## Results for crystals that contain silver: formation energy, volume per atom and density

For 15 crystals that contain silver, the formation energy, volume per atom and density were calculated with WC, using GPAW. The values are collected below. Unlike the other columns, the mean atomic mass comes from the formula, not from the calculations.

| crystal | formation energy (eV/atom) | volume per atom (Å³) | mean atomic mass (u) | density (g/cm³) |
|---|---|---|---|---|
| AgAu3 (Cu3Au type) | -0.052 | 17.2 | 174.7 | 16.862 |
| AgPt (P4/mmm) | 0.050 | 15.9 | 151.5 | 15.858 |
| Ag3Au (Cu3Au type) | -0.051 | 16.9 | 130.1 | 12.809 |
| AlCuAgPt (Pmmm) | -0.375 | 14.3 | 98.4 | 11.412 |
| InAgSe2 (P-4m2) | -0.357 | 27.3 | 95.2 | 5.797 |
| CdAgAuSiSe4 (I-4) | -0.249 | 25.0 | 95.2 | 6.320 |
| In2AgAsSe2 (I-4m2) | -0.302 | 27.6 | 95.1 | 5.721 |
| MnAg3 (Cu3Au type) | 0.248 | 16.4 | 94.6 | 9.563 |
| LuAgS2 (R-3m) | -1.281 | 19.8 | 86.7 | 7.272 |
| CoAg (CsCl type) | 0.550 | 13.8 | 83.4 | 10.068 |
| NiAg (P4/mmm) | 0.280 | 13.6 | 83.3 | 10.197 |
| NiCu2Ag (F-43m) | 0.165 | 12.6 | 73.4 | 9.681 |
| TiAlAg2 (P4mm) | -0.170 | 16.2 | 72.6 | 7.438 |
| AgGaS2 (P3m1) | -0.422 | 18.5 | 60.4 | 5.418 |
| ScAgS2 (P3m1) | -1.261 | 20.1 | 54.2 | 4.479 |

The formation energy is highest for CoAg (0.550 eV/atom) and lowest for LuAgS2 (-1.281 eV/atom). The formation energy and the volume per atom tend to run against each other. A higher formation energy usually comes with a smaller volume per atom. Compare AgAu3 and AlCuAgPt: the formation energy is -0.052 eV/atom for AgAu3 and -0.375 eV/atom for AlCuAgPt, while the volume per atom is 17.2 Å³ and 14.3 Å³. So here the higher formation energy goes with the larger volume per atom. Taking only the 3 crystals that contain sulfur, the mean formation energy comes to -0.988 eV/atom, against -0.022 eV/atom for the remaining ones.